For 6 crystals of space group P-43m that contain arsenic, the band gaps were computed with WC in Elk 10.4.9, and the results appear in the table. The atomic positions and cells came from an earlier relaxation with PBE. The average atomic mass came from the formula alone, not from the calculations.

```
crystal   band gap (eV)  mean atomic mass (u)
In4Sb3As           0.00                 112.4
AlIn3As4           0.00                  83.9
Ga4As3P            0.36                  66.8
Al3InAs4           1.04                  61.9
Al4As3P            1.27                  45.5
Al4AsP3            1.19                  34.5
```

Averaged over the 3 crystals that contain indium, the band gap came to 0.35 eV. For the others it was 0.94 eV. Where the mean atomic mass was higher, the band gap was usually smaller. A counterexample came from Al4As3P and Al4AsP3: with 45.5 u the mean atomic mass of Al4As3P was higher than the 34.5 u of Al4AsP3, but its band gap of 1.27 eV was larger than 1.19 eV.